Formation energy, degree of spin polarisation near the Fermi level and density of states near the Fermi level of crystals that contain boron

Calculations with PBEsol in SIESTA 5.4.2 gave the formation energy, degree of spin polarisation near the Fermi level and density of states near the Fermi level listed here for 7 crystals that contain boron. The column of mean atomic mass is derived from the formula alone and involves no calculation.

```
crystal         formation energy (eV/atom)  mean atomic mass (u)  degree of spin polarisation (%)  DOS within 0.2 eV of the Fermi level (states/eV per atom)
CoPtB (Ima2)                        −0.152                 88.27                            38.75                                                       0.86
FePtB2 (I-4m2)                      −0.156                 68.14                            72.65                                                       0.60
FePdB2 (I-4m2)                      −0.225                 45.97                            69.48                                                       0.61
FeNiB (Ima2)                        −0.326                 41.78                            36.06                                                       0.77
CoNiB (Fmmm)                        −0.364                 42.81                            17.50                                                       0.81
FeNiB2 (Imma)                       −0.406                 34.04                            41.02                                                       0.42
MnFeB (Ima2)                        −0.414                 40.53                            29.80                                                       1.09
```

At 72.65 %, the degree of spin polarisation near the Fermi level of FePtB2 is the highest in the table. The lowest is that of CoNiB, at 17.50 %. Across the table, the density of states near the Fermi level tends to be lower in crystals whose degree of spin polarisation near the Fermi level is higher.

The tendency does not hold for CoPtB and FeNiB. Although the degree of spin polarisation near the Fermi level of CoPtB, 38.75 %, is higher than that of FeNiB, 36.06 %, its density of states near the Fermi level of 0.86 states/eV per atom is higher than the 0.77 states/eV per atom of FeNiB. The 3 crystals that contain nickel have a mean degree of spin polarisation near the Fermi level of 31.53 %, the others one of 52.67 %.